## On the densities of states near the Fermi level of crystals of four elements

This section turns to 10 crystals of four elements, whose densities of states near the Fermi level were computed with rSCAN as implemented in VASP 6.6.1 and are listed in the table that follows. The calculations start from crystal structures that had already been relaxed with PBE. Unlike the other columns, the mean atomic mass is not calculated but simply follows from the formula of each crystal.

```
crystal      structure  DOS within 0.2 eV of the Fermi level (states/eV per atom)  mean atomic mass (u)
AlRuBi2O6           R3                                                       0.41                    64
TiNbCN            P3m1                                                       0.54                    42
Pb2AsPS6          C2/m                                                       0.37                    71
Ba2NbBiO6       P4/mmm                                                       0.11                    67
Ti3CoPd2Ge3       Amm2                                                       0.72                    70
Pt2RuMo3Si3       P3m1                                                       0.33                    96
Ba2NbFeO6         Amm2                                                       0.14                    52
Sr2FeNiO6       P4/mmm                                                       0.36                    39
Ta2NbMoC4         Cmm2                                                       0.67                    75
YCoCuP2          I-4m2                                                       0.32                    55
```

Within this set, Ti3CoPd2Ge3 has the highest density of states near the Fermi level, at 0.72 states/eV per atom, whereas Ba2NbBiO6 has the lowest density of states near the Fermi level, at 0.11 states/eV per atom. For the crystals considered here, knowing the density of states near the Fermi level says little about the mean atomic mass, as no consistent relation between them can be seen. Averaging the density of states near the Fermi level separately gives 0.26 states/eV per atom for the 4 crystals that contain oxygen and 0.49 states/eV per atom for the rest of the table.